## Mean nearest-neighbour distance, bulk modulus and density calculated for crystals that contain gallium

A table of 13 crystals that contain gallium is given below, with the mean nearest-neighbour distance, bulk modulus and density of each. These quantities were computed with PBE, and VASP was used for the calculations. Calculations of this kind do not show whether all of these crystals can be made. Some of them exist only on paper.

| crystal | structure | mean nearest-neighbour distance (Å) | bulk modulus (GPa) | density (g/cm³) |
|---|---|---|---|---|
| TiGa3N4 | Pm-3m | 2.15 | 204 | 6.5 |
| Sc2GaN3 | P-3m1 | 2.21 | 200 | 5.1 |
| Sc2GaInN4 | I4/mmm | 2.21 | 185 | 5.9 |
| AlGa2N3 | Imm2 | 1.92 | 178 | 5.1 |
| MgGa2O4 | Imma | 1.94 | 170 | 5.1 |
| Li3Al2GaO6 | C2/m | 1.98 | 136 | 3.9 |
| AlGa2P2N | P3m1 | 2.17 | 96 | 3.9 |
| AlGaIn2S6 | R3 | 2.44 | 79 | 4.2 |
| AlGa3SbAs2P | Cm | 2.47 | 60 | 4.6 |
| GaSb | NiAs type | 2.91 | 53 | 6.5 |
| GaTlAsP | Pmm2 | 2.51 | 53 | 6.1 |
| Ga3InSb2As2 | Cmm2 | 2.60 | 48 | 5.3 |
| GaBi | P4/mmm | 3.33 | 42 | 8.7 |

When the crystals are compared in pairs, the one with the larger mean nearest-neighbour distance usually has the lower bulk modulus. Not all crystals follow the trend, as Sc2GaN3 and Li3Al2GaO6 show. The mean nearest-neighbour distance is larger for Sc2GaN3 (2.21 Å versus 1.98 Å), but the bulk modulus of Sc2GaN3, 200 GPa, is higher than that of Li3Al2GaO6, 136 GPa. Of all crystals in the table, TiGa3N4 has the highest bulk modulus, 204 GPa, while GaBi has the lowest bulk modulus, 42 GPa. The 5 crystals that contain nitrogen have a mean bulk modulus of 173 GPa. For the others, a mean of 80 GPa is found.